### Density, density of states near the Fermi level and volume per atom across crystals of space group Pm-3m

Below are 7 crystals of space group Pm-3m with their density, density of states near the Fermi level and volume per atom, calculated with RPBE using Quantum ESPRESSO 7.5. The mean atomic mass is set by the formula alone, not by the calculations.

```
crystal  density (g/cm³)  mean atomic mass (u)  DOS within 0.2 eV of the Fermi level (states/eV per atom)  volume per atom (Å³)
Bi                   9.7                208.98                                                        0.6                35.889
Mn3GaN               7.5                 49.71                                                        0.8                10.970
GaCd3N               6.8                 84.19                                                        0.6                20.495
Sb                   6.6                121.76                                                        0.5                30.555
V4CN3                6.0                 32.23                                                        0.8                 8.903
As                   6.0                 74.92                                                        0.4                20.816
Ti4CN3               5.2                 30.69                                                        0.4                 9.862
```

Ordering the crystals by rising mean atomic mass puts them roughly in order of rising volume per atom too. The tendency does not hold for GaCd3N and As. With 84.19 u, GaCd3N has a higher mean atomic mass than As (74.92 u), while its volume per atom, 20.495 Å³, is smaller than that of As (20.816 Å³).